The mean nearest-neighbour distance, net spin moment per atom, Fermi velocity and degree of spin polarisation near the Fermi level of crystals that contain manganese

Calculations with WC, carried out in SIESTA, provide the mean nearest-neighbour distance, net spin moment per atom, Fermi velocity and degree of spin polarisation near the Fermi level of the 8 crystals that contain manganese listed in the table below.

```
crystal    structure  mean nearest-neighbour distance (Å)  net moment per atom (μB)  mean Fermi velocity (×10⁵ m/s)  degree of spin polarisation (%)
MnFeCoNi        Pmmm                                2.453                     1.127                            2.60                             35.8
MnNi       CsCl type                                2.493                     2.175                            3.29                             65.2
Mn3Ge     Cu3Au type                                2.554                     1.294                            1.86                             54.7
MnInNi2      Heusler                                2.585                     1.062                            4.66                             34.5
MnTlNi2      Heusler                                2.613                     1.069                            4.63                             33.8
MnFePd2        I-4m2                                2.629                     0.144                            3.05                             49.5
MnFePt2        I-4m2                                2.641                     0.120                            3.31                             54.1
MnZn3     Cu3Au type                                2.644                     0.624                            5.10                             21.0
```

Crystals with a higher degree of spin polarisation near the Fermi level tend to have a lower Fermi velocity, although the relation is not strict. The tendency does not hold for MnNi and MnFeCoNi. The degree of spin polarisation near the Fermi level is 65.2 % for MnNi and 35.8 % for MnFeCoNi, but the Fermi velocity of MnNi, 3.29 ×10⁵ m/s, is higher than the 2.60 ×10⁵ m/s of MnFeCoNi. Mn3Ge and MnFePt2 have nearly the same degree of spin polarisation near the Fermi level (54.7 % and 54.1 %), yet their Fermi velocity differs clearly (1.86 ×10⁵ m/s against 3.31 ×10⁵ m/s). The Fermi velocity ranges from 1.86 ×10⁵ m/s for Mn3Ge to 5.10 ×10⁵ m/s for MnZn3.